# Fermi velocity and density of states near the Fermi level of crystals of three elements

The table lists 12 crystals of three elements together with their Fermi velocity and density of states near the Fermi level, as calculated with LDA in SIESTA. All geometries come from an earlier relaxation with PBE. The mean atomic mass needs no calculation, since the formula fixes it.

| crystal | structure | mean Fermi velocity (×10⁵ m/s) | DOS within 0.2 eV of the Fermi level (states/eV per atom) | mean atomic mass (u) |
|---|---|---|---|---|
| CoNi2Ru | Cmmm | 2.5 | 1.5 | 69.3 |
| CoNiCu2 | Cmmm | 2.3 | 1.3 | 61.2 |
| CoIrRu2 | I4/mmm | 4.2 | 1.3 | 113.3 |
| FeCoNi2 | Cmmm | 2.9 | 0.9 | 58.0 |
| NbAl2Ni | I-4m2 | 3.0 | 0.9 | 51.4 |
| Ti2AlGa | Pmmm | 3.2 | 0.8 | 48.1 |
| CrWN2 | I4mm | 3.6 | 0.6 | 66.0 |
| KInPd | half-Heusler | 4.9 | 0.5 | 86.8 |
| TaVC2 | P4/mmm | 5.2 | 0.5 | 64.0 |
| TaWN2 | P-6m2 | 5.6 | 0.4 | 98.2 |
| Na2CdPb | F-43m | 6.8 | 0.2 | 91.4 |
| InBSb2 | R3m | 4.7 | 0.2 | 92.3 |

On the whole, the Fermi velocity goes down as the density of states near the Fermi level goes up, although some crystals may not fit the trend. A case that breaks the pattern is CoIrRu2 next to FeCoNi2. Its density of states near the Fermi level is higher, 1.3 states/eV per atom compared with 0.9 states/eV per atom, and still its Fermi velocity is higher, 4.2 ×10⁵ m/s compared with 2.9 ×10⁵ m/s. InBSb2 and TaVC2 break the tendency too, since TaVC2 reaches the higher density of states near the Fermi level (0.5 states/eV per atom against 0.2 states/eV per atom) but ends up with the higher Fermi velocity (5.2 ×10⁵ m/s against 4.7 ×10⁵ m/s).